Maximum shift of a host atom and defect formation energy of hydrogen interstitials in crystals that contain oxygen

We calculated the maximum shift of a host atom and defect formation energy of 16 hydrogen interstitials in crystals that contain oxygen with MACE-MPA-0, using MACE. The results are summarized in the table.

```
crystal     crystal structure                            defect  max. shift of a host atom (Å)  defect formation energy (eV)
MgO                 rock salt  H interstitial, cell of 55 atoms                           0.07                          3.54
AlGaO3                    R32  H interstitial, cell of 41 atoms                           0.17                          0.89
Li2SiO3                Cmc2_1  H interstitial, cell of 37 atoms                           0.73                          0.89
LaTaO4                 Cmc2_1  H interstitial, cell of 25 atoms                           0.53                          0.73
ZnO                  P4_2/mnm  H interstitial, cell of 33 atoms                           0.89                          0.58
ScAl2GaO6                  R3  H interstitial, cell of 41 atoms                           0.22                          0.49
Cu3AgO2                  R-3m  H interstitial, cell of 25 atoms                           0.42                          0.40
ZrO2                   Pca2_1  H interstitial, cell of 25 atoms                           0.17                          0.38
AlGaIn2O6                  R3  H interstitial, cell of 41 atoms                           0.36                          0.37
HfSi2GeO8                Pmm2  H interstitial, cell of 25 atoms                           0.18                          0.34
Ba2ScTaO6                Pmm2  H interstitial, cell of 31 atoms                           0.20                          0.27
CuO                  P4_2/mmc  H interstitial, cell of 33 atoms                           0.93                          0.03
GeSn3O8                  Cmmm  H interstitial, cell of 25 atoms                           0.31                          0.03
Ca3ZnCu2O6               P2/m  H interstitial, cell of 25 atoms                           0.71                         -0.05
Sr4SnO6                  R-3c  H interstitial, cell of 45 atoms                           0.24                         -0.11
In4Te3O3                   Cm  H interstitial, cell of 31 atoms                           0.52                         -0.37
```

Across these entries, the defect formation energy and the maximum shift of a host atom vary without an evident pattern between them. Among these crystals, the H interstitial in CuO has the largest maximum shift of a host atom (0.93 Å) and the H interstitial in MgO the smallest (0.07 Å). The 3 crystals that contain copper have a mean maximum shift of a host atom of 0.69 Å, while the others have a mean of 0.35 Å. Defect energies are given for neutral defects, with atoms exchanged with the pure elements.